The table lists maximum atomic spin moment and degree of spin polarisation near the Fermi level for 7 crystals that contain iron. All values were calculated with revPBE in SIESTA. The geometry was not relaxed here. That step used LDA beforehand.

| crystal | structure | max. spin moment of an atom (μB) | degree of spin polarisation (%) |
|---|---|---|---|
| FeCoRuSi | F-43m | 2.9 | 33 |
| Fe2Pt3 | R-3m | 2.7 | 13 |
| HfTiFe2O6 | R3 | 3.4 | 49 |
| Fe2Pd3 | R-3m | 2.9 | 53 |
| La2TiFeO6 | P4/mmm | 1.8 | 59 |
| Fe3CoNiPt | P3m1 | 2.6 | 48 |
| FeCoIrSi | F-43m | 2.8 | 61 |

Degree of spin polarisation near the Fermi level and maximum atomic spin moment do not follow each other in any clear way in this set. The highest degree of spin polarisation near the Fermi level belongs to FeCoIrSi (61 %). The lowest degree of spin polarisation near the Fermi level belongs to Fe2Pt3 (13 %).